Crystals of space group R3m: volume per atom and density

This table gathers calculated volume per atom and density for 11 crystals of space group R3m. The calculations were done in VASP with r2SCAN.

| crystal | volume per atom (Å³) | density (g/cm³) |
|---|---|---|
| Sr2LiPt | 32.801 | 4.8 |
| AlGaIn2Sb4 | 32.160 | 5.2 |
| Al2In2Sb3P | 29.808 | 4.7 |
| HfTa2Nb2Ge5 | 18.304 | 9.9 |
| HgO | 17.579 | 10.2 |
| SrCaNF | 17.139 | 3.9 |
| KPO3 | 16.493 | 2.4 |
| B4SbAs5 | 16.415 | 5.5 |
| Zn4CdO5 | 12.684 | 5.9 |
| NaNO3 | 11.763 | 2.4 |
| Hf3VWC5 | 11.243 | 12.3 |

Of the crystals in the table, Sr2LiPt has the largest volume per atom, at 32.801 Å³, and Hf3VWC5 has the smallest volume per atom, at 11.243 Å³. In this table the density and the volume per atom are not related in any clear way. To obtain a density, we divide the mean atomic mass by the volume per atom. For a mass in u and a volume in Å³, the quotient times 1.6605 is the density in g/cm³. If we split the table, the 3 crystals that contain antimony come to a mean volume per atom of 26.128 Å³, compared with 17.251 Å³ for the others.